### The Debye temperature, density and estimated Vickers hardness of crystals that contain gallium

Calculations with SevenNet-l3i5 in SevenNet 0.13.0 supplied the Debye temperature, density and estimated Vickers hardness for the 13 crystals that contain gallium listed here. The mean atomic mass in the table is not a result of the calculations. It follows directly from the chemical formula.

| crystal | structure | elastic Debye temperature (K) | density (g/cm³) | mean atomic mass (u) | estimated Vickers hardness (GPa) |
|---|---|---|---|---|---|
| GaInSb2 | R3m | 170.6 | 5.3 | 107 | 2.19 |
| Al2Ga2InSb5 | C2 | 195.8 | 4.9 | 92 | 2.53 |
| GaSb | zinc blende | 189.0 | 5.4 | 96 | 2.56 |
| GaAlSb2 | Pmc2_1 | 206.7 | 4.7 | 85 | 2.65 |
| AlGa3Sb3P | P3m1 | 228.0 | 4.8 | 79 | 3.10 |
| AlGa3In2Sb3As3 | P1 | 220.0 | 5.1 | 88 | 3.14 |
| Al3GaSb2As2 | Pmm2 | 262.1 | 4.2 | 68 | 3.51 |
| Ga2In2SbP3 | Cm | 285.7 | 4.7 | 73 | 4.61 |
| Al2GaIn5P8 | Fmm2 | 349.5 | 4.0 | 59 | 5.72 |
| Al2Ga5InP8 | I-4 | 385.8 | 3.7 | 48 | 5.84 |
| GaIn3N4 | P3m1 | 394.6 | 6.5 | 59 | 8.38 |
| GaIn3N4 | P-43m | 397.4 | 6.5 | 59 | 8.50 |
| Al5GaN6 | R3 | 820.6 | 3.7 | 24 | 16.79 |

- Among these crystals, Al5GaN6 has the highest estimated Vickers hardness, at 16.79 GPa, and GaInSb2 the lowest, at 2.19 GPa.
- Crystals with a higher estimated Vickers hardness tend, on the whole, to have a higher Debye temperature as well.
- The tendency does not hold everywhere. For GaSb, the estimated Vickers hardness is 2.56 GPa, above the 2.53 GPa of Al2Ga2InSb5, but the Debye temperature of GaSb, 189.0 K, is lower than that of Al2Ga2InSb5, 195.8 K.
- Averaged over the 3 crystals that contain nitrogen, the estimated Vickers hardness is 11.22 GPa. For the remainder, the average is 3.58 GPa.

Not every crystal in this list is known to be obtainable, and calculations of this sort cannot decide the question. A few exist only on paper.